# Crystals that contain bismuth: density of states near the Fermi level, mean nearest-neighbour distance, formation energy and density

The table lists density of states near the Fermi level, mean nearest-neighbour distance, formation energy and density for 8 crystals that contain bismuth, calculated with r2SCAN in the unnamed code.

```
crystal             DOS within 0.2 eV of the Fermi level (states/eV per atom)  mean nearest-neighbour distance (Å)  formation energy (eV/atom)  density (g/cm³)
Cu3Au3Bi2 (Amm2)                                                         0.35                                 2.70                       0.123            13.21
TaPb2BiO6 (P4/mmm)                                                       0.16                                 2.23                      -1.624             9.83
Hg2BiBr (R-3m)                                                           0.41                                 3.07                      -0.134             9.48
TiAlBi2O6 (P4/mmm)                                                       0.37                                 2.07                      -2.131             8.53
TiAlBi2O6 (R-3)                                                          0.30                                 2.03                      -2.188             8.45
In2AuBiSe2 (I-4m2)                                                       0.09                                 2.69                      -0.226             7.07
Rb2Bi3 (Fmmm)                                                            0.14                                 3.35                      -0.394             5.97
Ca4Bi2PN (Amm2)                                                          0.18                                 2.73                      -0.890             4.88
```

Sorting by mean nearest-neighbour distance roughly sorts by formation energy as well, with higher formation energies mostly among crystals of larger mean nearest-neighbour distance. The tendency fails for Rb2Bi3 compared with Cu3Au3Bi2. Its mean nearest-neighbour distance is larger (3.35 Å against 2.70 Å), but its formation energy is lower (-0.394 eV/atom against 0.123 eV/atom). Of all entries, Rb2Bi3 reaches the largest mean nearest-neighbour distance, 3.35 Å, while TiAlBi2O6 (R-3) has the smallest mean nearest-neighbour distance, 2.03 Å. Although Cu3Au3Bi2 and Ca4Bi2PN almost match in mean nearest-neighbour distance, at 2.70 Å and 2.73 Å, their formation energies differ clearly, at 0.123 eV/atom and -0.890 eV/atom.